### Crystals that contain phosphorus compared by densities of states near the Fermi level

For 14 crystals that contain phosphorus, the densities of states near the Fermi level given here were computed with r2SCAN, using Quantum ESPRESSO 7.5. The crystal structures used here had been relaxed beforehand with PBEsol. The mean atomic mass in the table is not a calculated result but follows directly from the chemical formula.

| crystal | structure | DOS within 0.2 eV of the Fermi level (states/eV per atom) | mean atomic mass (u) |
|---|---|---|---|
| BP | rock salt | 0.344 | 21 |
| MnP4 | I4/mmm | 0.432 | 36 |
| ZnSiP2 | P3m1 | 0.172 | 39 |
| CrP | rock salt | 0.342 | 41 |
| Cu2PF | P-4m2 | 0.218 | 44 |
| MnCoP | P-62m | 0.385 | 48 |
| MoP2 | C2/m | 0.209 | 53 |
| YP | P6_3/mmc | 0.024 | 60 |
| YP | rock salt | 0.081 | 60 |
| SrCuP | P6_3/mmc | 0.067 | 61 |
| NbP | NiAs type | 0.398 | 62 |
| LaCuPO | P4/nmm | 0.379 | 62 |
| MoP | WC type | 0.360 | 63 |
| TaP | WC type | 0.144 | 106 |

Of the crystals in the table, MnP4 has the highest density of states near the Fermi level, at 0.432 states/eV per atom, and YP (P6_3/mmc) has the lowest, at 0.024 states/eV per atom. No consistent pattern links the density of states near the Fermi level to the mean atomic mass among these crystals.